### Computed minimum direct gaps for a set of crystals that contain oxygen

We calculated the minimum direct gaps of 15 crystals that contain oxygen with r2SCAN0, using VASP 6.6.1, and collect the results in the table below. Prior to these calculations, the crystal structures were relaxed with PBE. The mean atomic mass listed in the table is not a calculated quantity but follows directly from the chemical formula.

| crystal | structure | mean atomic mass (u) | minimum direct gap (eV) |
|---|---|---|---|
| Y2ScInO6 | R3 | 43.36 | 6.506 |
| LaYSc2O6 | P-6m2 | 41.37 | 5.915 |
| Ta2O5 | Pbam | 63.13 | 5.448 |
| LaTaO4 | Cmmm | 63.98 | 5.270 |
| ZrHf2TiO8 | C2/m | 52.01 | 5.079 |
| SnPbO3 | cubic perovskite | 74.78 | 4.943 |
| ScNbPb2O6 | Amm2 | 64.83 | 4.899 |
| MgTa2SnO8 | Amm2 | 52.74 | 4.868 |
| HfTiPb2O6 | I4/m | 73.68 | 4.810 |
| Pb2ClOF | Cmme | 96.97 | 4.745 |
| PbSb2O6 | P-31m | 60.75 | 4.677 |
| Ti2SnPb3O9 | Pmm2 | 65.34 | 4.210 |
| SiGePbO6 | P2 | 44.88 | 4.089 |
| V2O5 | Pbam | 25.98 | 3.512 |
| LaZnPO | P4/nmm | 62.82 | 2.388 |

Values of the minimum direct gap span the interval between 2.388 eV, found for LaZnPO, and 6.506 eV, found for Y2ScInO6. The mean atomic mass does not follow the minimum direct gap in any clear way across the table. A mean minimum direct gap of 5.773 eV is found for the 3 crystals that contain scandium, and one of 4.503 eV for all others.